Calculated densities of states near the Fermi level for 6 crystals of three elements (PBE+SOC, SIESTA 5.4.2). All crystal structures had first been relaxed with PBEsol. Mean atomic mass comes straight from the formula, not from the calculations.

| crystal | structure | mean atomic mass (u) | DOS within 0.2 eV of the Fermi level (states/eV per atom) |
|---|---|---|---|
| ZrTi3N2 | Amm2 | 43.81 | 0.5 |
| Nb4MoN5 | Immm | 53.76 | 0.5 |
| HfNb4N5 | Immm | 62.01 | 0.3 |
| BaAl2In2 | Imm2 | 84.19 | 0.3 |
| SrAl2In2 | Imm2 | 74.24 | 0.2 |
| Ge2Sn3C | Imm2 | 85.57 | 0.1 |

Although BaAl2In2 and Ge2Sn3C are close in mean atomic mass, at 84.19 u and 85.57 u, their densities of states near the Fermi level of 0.3 states/eV per atom and 0.1 states/eV per atom are well apart. The density of states near the Fermi level broadly runs against the mean atomic mass: a higher mean atomic mass usually comes with a lower density of states near the Fermi level. Compare BaAl2In2 with SrAl2In2: BaAl2In2 has the higher mean atomic mass (84.19 u against 74.24 u) but the higher density of states near the Fermi level (0.3 states/eV per atom against 0.2 states/eV per atom). Mean density of states near the Fermi level: 0.4 states/eV per atom for the 3 crystals that contain nitrogen, 0.2 states/eV per atom for the rest.